We calculated the Poisson's ratio, elastic constant C13 and maximum zone-centre phonon frequency without LO shift of 11 crystals of space group P3m1 with PBEsol in VASP. The table collects the results. Calculations of this kind do not establish that each of these crystals can be prepared, and some are purely hypothetical.

```
crystal     Poisson's ratio  C13 (GPa)  max. phonon at Γ, no LO shift (cm⁻¹)
Hf2TiCN2              0.221      165.9                                   619
Mg6TeSe3S2            0.361       33.8                                   376
Ga3In3AsP5            0.271       38.4                                   369
Zr2NbCN2              0.238      186.8                                   614
GaIn5P6               0.288       37.1                                   356
MgZnCdTe3             0.338       27.9                                   267
Zn2Cd2SeS3            0.348       45.1                                   331
MgZnCdSe3             0.351       36.9                                   299
In6Sb3As2P            0.294       28.7                                   295
CsTiTlBr6             0.345        2.1                                   251
Al4PN3                0.294       98.0                                   746
```

As a tendency, a higher elastic constant C13 is found together with a higher maximum zone-centre phonon frequency without LO shift. Mg6TeSe3S2 runs against this tendency: its maximum zone-centre phonon frequency without LO shift is higher than that of Zn2Cd2SeS3 (376 cm⁻¹ vs. 331 cm⁻¹), but its elastic constant C13 is lower (33.8 GPa vs. 45.1 GPa). For the 3 crystals that contain nitrogen, the mean maximum zone-centre phonon frequency without LO shift is 660 cm⁻¹, compared with 318 cm⁻¹ for the rest.